We calculated the lattice parameter a and density of states near the Fermi level of 9 crystals of space group R3m that contain tellurium with rev-vdW-DF2 in Quantum ESPRESSO 7.5. The results are collected in the table.

```
crystal     a (Å)  DOS within 0.2 eV of the Fermi level (states/eV per atom)
TiBeTeC      3.34                                                        0.7
GaInGe2Te5   4.16                                                        0.3
BeSnTeC      3.19                                                        0.6
TiPbTe3      4.01                                                        0.6
ScGaGe2Te5   4.10                                                        0.4
PdPtTe2      4.02                                                        0.5
Sc2Ge2Te5    4.09                                                        0.2
ScGeSbTe4    4.19                                                        0.1
CdSiTe2Se    3.84                                                        0.4
```

The lattice parameter a and the density of states near the Fermi level tend to run in opposite directions: a larger lattice parameter a usually comes with a lower density of states near the Fermi level. The tendency fails for PdPtTe2 and CdSiTe2Se. Although PdPtTe2 has the larger lattice parameter a, 4.02 Å against 3.84 Å, its density of states near the Fermi level of 0.5 states/eV per atom is higher than the 0.4 states/eV per atom of CdSiTe2Se. A mean lattice parameter a of 4.13 Å is found for the 4 crystals that contain germanium, against 3.68 Å for the remaining ones. Of the crystals listed, ScGeSbTe4 has the largest lattice parameter a (4.19 Å) and BeSnTeC the smallest (3.19 Å).